Calculations with Elk 10.4.9 at the WC level supply the minimum direct gaps of the 9 crystals with the rock-salt structure assembled in the table. The crystal structures used here had previously been relaxed with PBEsol. Only the mean atomic mass is independent of the calculations, being determined by the formula alone.

| crystal | minimum direct gap (eV) | mean atomic mass (u) |
|---|---|---|
| LiBr | 5.0 | 43.4 |
| SrSe | 2.6 | 83.3 |
| NaCl | 5.1 | 29.2 |
| LiI | 4.3 | 66.9 |
| KCl | 5.2 | 37.3 |
| CsCl | 5.1 | 84.2 |
| LiCl | 6.3 | 21.2 |
| RbCl | 5.0 | 60.5 |
| AlN | 5.6 | 20.5 |

The data suggest that the minimum direct gap is generally smaller in crystals whose mean atomic mass is higher. A counterexample is provided by CsCl, whose mean atomic mass is higher than that of LiBr (84.2 u against 43.4 u) while its minimum direct gap is larger (5.1 eV against 5.0 eV). The largest minimum direct gap in the set belongs to LiCl (6.3 eV), and the smallest to SrSe (2.6 eV). Replacing one element by the next heavier member of its group, as in LiCl 6.3 eV, NaCl 5.1 eV, KCl 5.2 eV, RbCl 5.0 eV, CsCl 5.1 eV, does not shift the minimum direct gap consistently in one direction.